**Calculated gap between filled and empty levels, change in volume per atom and distance to the site's neighbours of point defects in crystals that contain sulfur**

For 7 point defects in crystals that contain sulfur, we calculated the gap between filled and empty levels, change in volume per atom and distance to the site's neighbours with HSE06, using the unnamed code. The results are collected in the table below.

```
crystal      crystal structure                      defect  gap between filled and empty levels (eV)  change in volume (%)  mean distance to neighbours (Å)
Ga2S3                     P6_1  Se-doped, cell of 30 atoms                                      2.87                   0.7                           2.4307
PtS                     P4_2/m                    12.5% Bi                                      0.00                   5.5                           2.6746
PbS                  rock salt                    12.5% Mg                                      0.78                  -4.0                           2.7940
Mg3Pb4Se4S3                R3m                      25% Sn                                      0.59                  -1.0                           2.9738
Cu3AsS4                 Pmn2_1  Hg-doped, cell of 32 atoms                                      0.00                   3.0                           2.5579
CdHg2Se2S               Cmc2_1  Cl-doped, cell of 36 atoms                                      0.00                   2.2                           2.9085
CuInS2                   I-42d                      10% Ga                                      1.36                  -1.2                           2.3110
```

As a rule, the change in volume per atom tends to be smaller where the gap between filled and empty levels is larger. Against the tendency, the change in volume per atom of Se-doped Ga2S3 is larger than that of PbS with 12.5% Mg (0.7 % against -4.0 %), even though Se-doped Ga2S3 has the larger gap between filled and empty levels (2.87 eV against 0.78 eV).